The table holds 15 crystals that contain sulfur. It lists their volume per atom and density. UPET 0.3.1 was used to compute these with PET-OMat-S+D3(BJ). Mean atomic mass is taken from the formula. It is not part of the computed results.

```
crystal         structure  volume per atom (Å³)  density (g/cm³)  mean atomic mass (u)
BiSbSe2S               Cm                 26.62              6.5                104.15
Cd2HgS3            Cmc2_1                 25.47              5.7                 86.93
Hf3SeS5              P31m                 22.10              6.5                 86.08
Mg2Hg2SeS3           Fmm2                 24.83              5.2                 78.12
Ga7InSe7S            P3m1                 24.72              5.0                 74.23
Sn3Se2S4               Cm                 23.82              5.0                 71.37
Hg2SO4               P2/c                 17.40              6.8                 71.03
ZnCd5S6              P31m                 24.16              4.7                 68.32
Zn3CdSe2S2           P3m1                 22.40              4.9                 66.33
ZrSnSeS3             P3m1                 22.83              4.7                 64.18
SbAsS3               C2/m                 22.63              4.3                 58.57
Al6Ga2Te2Se3S3       P3m1                 24.61              3.8                 55.60
Rb2Ni3S4             Fmmm                 21.26              4.1                 52.81
LaAlS3              I-4m2                 25.46              3.4                 52.41
TiSnS4               Imma                 21.03              3.9                 49.14
```

The density ranges from 3.4 g/cm³ to 6.8 g/cm³. The low end is LaAlS3. The high end is Hg2SO4. Crystals with a higher mean atomic mass mostly have a higher density as well. This is a tendency, not a strict rule. An exception: Cd2HgS3 has a mean atomic mass of 86.93 u, above the 71.03 u of Hg2SO4. Its density, 5.7 g/cm³, is lower than the 6.8 g/cm³ of Hg2SO4. The atoms of Cd2HgS3 are heavier than those of Hg2SO4. Yet Cd2HgS3 is the less dense of the two. Its atoms take up more room, with 25.47 Å³ per atom against 17.40 Å³. Density is the mean atomic mass over the volume per atom. So the larger volume explains the result. 3 crystals contain mercury. Their mean density is 5.9 g/cm³. The mean for the others is 4.7 g/cm³.